The table lists bulk modulus, density, volume per atom and shear modulus for 9 crystals of space group I-4 that contain selenium, calculated with PET-MAD-S 1.6 in UPET.

```
crystal      bulk modulus (GPa)  density (g/cm³)  volume per atom (Å³)  shear modulus (GPa)
Hg5Te4Se                  39.58              7.7                 34.35                   12
Cd5Te4Se                  39.27              5.6                 33.88                   13
K2ZnSiSe4                 28.33              3.6                 27.93                   12
Zn5Te4Se                  48.92              5.6                 27.27                   25
CuAgHgSnSe4               52.09              6.3                 26.41                   16
Li2AlInSe4                35.79              4.0                 24.75                   18
Li2CdSiSe4                35.14              4.0                 24.25                   16
Al2CuAgSe4                60.68              4.9                 23.07                   22
Cu2HgSiSe4                62.24              6.1                 22.68                   23
```

The shear modulus decreases at each step down the group: Zn5Te4Se 25 GPa, Cd5Te4Se 13 GPa, Hg5Te4Se 12 GPa. Sorting by volume per atom roughly reverses the order by shear modulus, with lower shear moduli mostly among crystals of larger volume per atom. An exception: Zn5Te4Se has a larger volume per atom than Li2CdSiSe4 (27.27 Å³ against 24.25 Å³), yet its shear modulus is higher (25 GPa against 16 GPa). If the table is split, the 3 crystals that contain copper come to a mean shear modulus of 20 GPa, the rest to 16 GPa.

Calculations of this kind do not show whether all of these crystals can be made. Some exist only on paper.